For 15 crystals of four elements, band gaps were calculated with r2SCAN in Quantum ESPRESSO. The table sums up what came out. Structural relaxation was done separately and earlier, with PBEsol. Unlike the other columns, mean atomic mass follows from the chemical formula alone. These results say nothing about whether each crystal can be made. A few of them exist only on paper.

| crystal | structure | band gap (eV) | mean atomic mass (u) |
|---|---|---|---|
| Ni3Pd2RuSi3 | Amm2 | 0.0 | 63.8 |
| TiNbCoRu | Imma | 0.0 | 75.2 |
| TiTaW2Mo4 | P4/mmm | 0.0 | 122.5 |
| FeWMoB2 | Cmmm | 0.0 | 71.5 |
| BaTaIr6Si4 | P6/mmm | 0.0 | 132.0 |
| Ni3Pt2RuSi3 | Amm2 | 0.0 | 83.5 |
| Ta3Nb3C2N4 | Pmm2 | 0.0 | 75.1 |
| Rb4CuIrC4 | P-3m1 | 0.7 | 64.6 |
| MgZnPI | P3m1 | 1.3 | 61.9 |
| Ba2SrSc2S6 | I4mm | 1.4 | 58.6 |
| Cs2CdHgBr6 | P-3m1 | 2.2 | 105.8 |
| LiAgCO3 | P2_1 | 2.3 | 29.1 |
| HfTiCd2O6 | R3 | 3.0 | 54.7 |
| Ti2ZnCdO6 | R3 | 3.7 | 37.0 |
| BaSrZr2O6 | P4/mmm | 3.9 | 50.3 |

Crystals that contain oxygen (4 of them) average 3.2 eV in band gap, compared with 0.5 eV for the remainder. Sorting by band gap mostly sorts by mean atomic mass in reverse: crystals with a larger band gap generally show a lower mean atomic mass. Compare Cs2CdHgBr6 with Ni3Pd2RuSi3: Cs2CdHgBr6 has the larger band gap, 2.2 eV against 0.0 eV, and still its mean atomic mass is higher, 105.8 u against 63.8 u.